The Poisson's ratio, longitudinal speed of sound and elastic constant C44 of 16 crystals of four elements were calculated with PET-OMat-S, using UPET, and are collected in the table. The column for mean atomic mass is derived from the formula and does not depend on the calculations.

```
crystal      structure  Poisson's ratio  longitudinal speed of sound (km/s)  mean atomic mass (u)  C44 (GPa)
Ti2MoSiC2        P-6m2           0.2482                                8.13                    41     148.38
VAlCoCu           P4mm           0.3141                                5.98                    50     123.20
HfSi5SnC5         P3m1           0.1857                                7.77                    41      99.21
Ti2TaAlRu4      P4/mmm           0.2761                                6.01                    88      98.35
TiAlCoCu          P4mm           0.3150                                5.86                    49      85.25
Ti3Ir3Si2Ge      P-62m           0.3210                                5.43                    94      83.44
Zr2SiGeS2        P-4m2           0.2141                                6.52                    58      80.63
Ba2LuNbO6        Fm-3m           0.2443                                6.02                    64      77.36
BeCdSi2P4          I-4           0.2471                                6.76                    38      64.84
CoRuSiGe          P4mm           0.3661                                5.51                    65      58.12
La2ScFeO6          R-3           0.3177                                5.80                    47      47.26
Zn2GeSnAs4         I-4           0.2501                                4.35                    78      42.67
Sn2PbSe2S        P-3m1           0.2941                                3.54                   106      39.33
Be3CdSeS3          R3m           0.2633                                5.76                    39      33.23
BaZrPI             R3m           0.2844                                3.56                    97      19.34
CdSnAsP            R3m           0.3648                                3.62                    84      17.21
```

The elastic constant C44 of Ti2MoSiC2, 148.38 GPa, is the highest elastic constant C44 in the set. At the other end lies CdSnAsP, with 17.21 GPa. The data show a tendency for the longitudinal speed of sound to be higher in crystals whose elastic constant C44 is higher. Comparing VAlCoCu with BeCdSi2P4 gives a counterexample. The elastic constant C44 of VAlCoCu (123.20 GPa) exceeds that of BeCdSi2P4 (64.84 GPa), while the longitudinal speed of sound of VAlCoCu (5.98 km/s) is lower than that of BeCdSi2P4 (6.76 km/s). Separating the 4 crystals that contain titanium from the others gives mean elastic constant C44 values of 103.85 GPa and 58.53 GPa, respectively.